### Formation energy and mean nearest-neighbour distance of crystals of four elements from calculation

The formation energy and mean nearest-neighbour distance in this table belong to 13 crystals of four elements and result from calculations with rev-vdW-DF2 in VASP. Unlike the other columns, the mean atomic mass comes from the chemical formula, not from a calculation.

```json
[
  {"crystal": "AlBPN (Cm)", "formation energy (eV/atom)": -0.44, "mean nearest-neighbour distance (Å)": 1.735, "mean atomic mass (u)": 20.69},
  {"crystal": "Zn2CdSn3O6 (P4mm)", "formation energy (eV/atom)": -1.18, "mean nearest-neighbour distance (Å)": 2.140, "mean atomic mass (u)": 57.94},
  {"crystal": "InGeSbS4 (R3m)", "formation energy (eV/atom)": -0.44, "mean nearest-neighbour distance (Å)": 2.609, "mean atomic mass (u)": 62.49},
  {"crystal": "ReMoSn2S8 (Pmm2)", "formation energy (eV/atom)": -0.39, "mean nearest-neighbour distance (Å)": 2.445, "mean atomic mass (u)": 64.67},
  {"crystal": "HgSiPN (P-6m2)", "formation energy (eV/atom)": 1.18, "mean nearest-neighbour distance (Å)": 2.192, "mean atomic mass (u)": 68.41},
  {"crystal": "Hf2Si3Sn2C3 (R3m)", "formation energy (eV/atom)": 0.38, "mean nearest-neighbour distance (Å)": 2.131, "mean atomic mass (u)": 71.47},
  {"crystal": "Nb4Te2Se3S3 (P3m1)", "formation energy (eV/atom)": -0.86, "mean nearest-neighbour distance (Å)": 2.585, "mean atomic mass (u)": 79.99},
  {"crystal": "MoSn3Te2Se6 (Pm)", "formation energy (eV/atom)": -0.22, "mean nearest-neighbour distance (Å)": 2.696, "mean atomic mass (u)": 98.43},
  {"crystal": "HfMoTe2S2 (P3m1)", "formation energy (eV/atom)": -0.79, "mean nearest-neighbour distance (Å)": 2.596, "mean atomic mass (u)": 98.96},
  {"crystal": "GeSb4Te6S (P-3m1)", "formation energy (eV/atom)": -0.16, "mean nearest-neighbour distance (Å)": 2.985, "mean atomic mass (u)": 113.11},
  {"crystal": "SrPbPI (R3m)", "formation energy (eV/atom)": -1.09, "mean nearest-neighbour distance (Å)": 3.023, "mean atomic mass (u)": 113.17},
  {"crystal": "TiReMo2Te8 (P-6m2)", "formation energy (eV/atom)": -0.22, "mean nearest-neighbour distance (Å)": 2.736, "mean atomic mass (u)": 120.56},
  {"crystal": "GeBi2As2I2 (R-3m)", "formation energy (eV/atom)": -0.26, "mean nearest-neighbour distance (Å)": 2.988, "mean atomic mass (u)": 127.75}
]
```

In general, a larger mean nearest-neighbour distance goes with a higher mean atomic mass in this table. Compare InGeSbS4 and Hf2Si3Sn2C3: the mean nearest-neighbour distance is 2.609 Å for InGeSbS4 and 2.131 Å for Hf2Si3Sn2C3, while the mean atomic mass is 62.49 u and 71.47 u. So InGeSbS4 has the larger mean nearest-neighbour distance but a lower mean atomic mass.